**Screening crystals of space group P-3m1 that contain oxygen by density and volume per atom**

This screening covered 16 crystals of space group P-3m1 that contain oxygen. Their density and volume per atom were computed with PBE in the unnamed code and are collected in the table.

```
crystal   density (g/cm³)  volume per atom (Å³)
Mg5ZnO6              4.03                   9.7
Ir3O2               15.41                  13.1
Hf4N2O              13.32                  13.5
Al5TeO4              3.91                  13.9
SrO2                 4.59                  14.4
Al6O                 2.90                  14.5
Ti2TeO               6.52                  15.2
SrAl2O2              3.41                  16.9
Cd5O2                7.92                  17.8
Mg5O                 2.08                  18.3
Sn3O2                6.53                  19.8
In3Cd3O2             7.27                  20.4
Y3NbO2               5.32                  20.4
Pb3O2               10.42                  20.8
Sn3Bi2O3             7.78                  21.9
Ge2Bi2O              6.28                  30.6
```

Ge2Bi2O has the largest volume per atom in the set, at 30.6 Å³, while the smallest volume per atom belongs to Mg5ZnO6, at 9.7 Å³. Knowing the density of a crystal in this set tells us little about its volume per atom. Dividing the mean atomic mass of a crystal by its volume per atom gives its density. Taking the mass in u and the volume in Å³, the factor 1.6605 turns this into g/cm³. It is worth remembering that PBE usually gives slightly larger volumes than measured, and therefore slightly low densities.